This table presents the transverse speed of sound and Young's modulus of 15 crystals of space group I4/mmm. The values were computed with PBEsol using the unnamed plane-wave code.

```
crystal      transverse speed of sound (km/s)  Young's modulus (GPa)
K2Na2I2O                                 1.61                   20.8
K2Na3Br5                                 1.79                   24.7
Ba2HfSe4                                 2.06                   66.3
Ba3Bi2O6                                 2.11                   86.7
Ba3In2Cl2O5                              2.38                   87.6
ZrPd7As2                                 2.12                  126.1
ThAl8Cu4                                 3.08                  142.6
V7Fe                                     2.84                  153.0
Ta8W                                     2.14                  211.6
YFe2Si2                                  3.85                  220.8
Sc2PC2                                   5.37                  270.0
Pt5Rh3                                   2.45                  293.9
Ta2NbW5                                  2.59                  309.7
NbW8                                     2.84                  380.5
Ti2VCN2                                  5.99                  498.1
```

A higher transverse speed of sound is usually accompanied by a higher Young's modulus in this table. Not every crystal fits. ThAl8Cu4 has a higher transverse speed of sound than Pt5Rh3 (3.08 km/s against 2.45 km/s), but a lower Young's modulus (142.6 GPa against 293.9 GPa). The transverse speed of sound ranges from 1.61 km/s for K2Na2I2O to 5.99 km/s for Ti2VCN2. Calculations of this kind do not show whether all of these crystals can be made, and some of them exist only on paper.